# Mean nearest-neighbour distance and surface energy of films with (100) faces

The mean nearest-neighbour distance and surface energy given here for 14 films with (100) faces are results of PET-MAD-S 1.6 calculations carried out with UPET.

```
crystal	crystal structure	film	mean nearest-neighbour distance (Å)	surface energy (J/m²)
TaNbCN(100)	Imm2	4.5 Å	2.1079	3.275
NbMo(100)	Cmmm	4.8 Å	2.6824	2.953
ZrVSi(100)	P4/nmm	5.5 Å	2.5633	2.549
WSiGe(100)	I4mm	9.9 Å	2.5954	2.462
NbW2Si6(100)	C2/m	4.0 Å	2.4585	1.828
Hf4N3(100)	I4/mmm	4.5 Å	2.2272	1.826
Sr2PdO3(100)	Immm	5.4 Å	2.1184	1.660
NbAs2(100)	C2/m	8.2 Å	2.6307	1.462
TiPdSi2(100)	Pmn2_1	7.8 Å	2.4846	1.415
Si2GeC(100)	P-4m2	8.7 Å	2.0407	1.114
Ag3Sn(100)	Pmmn	4.8 Å	2.9330	0.682
AlGa2Sb2As(100)	Imm2	8.6 Å	2.5478	0.631
BaIn4(100)	I4/mmm	4.9 Å	3.1054	0.585
Cd2HgF6(100)	Immm	3.8 Å	2.2511	0.547
```

The highest surface energy in the table is found for TaNbCN(100) (3.275 J/m²), the lowest for Cd2HgF6(100) (0.547 J/m²). No systematic connection between the mean nearest-neighbour distance and the surface energy can be made out from the values listed. Despite almost equal values of mean nearest-neighbour distance, 2.1079 Å for TaNbCN(100) and 2.1184 Å for Sr2PdO3(100), the surface energy is 3.275 J/m² for the one and 1.660 J/m² for the other. For the 4 crystals that contain niobium, the surface energy averages 2.380 J/m². The remaining crystals average 1.347 J/m².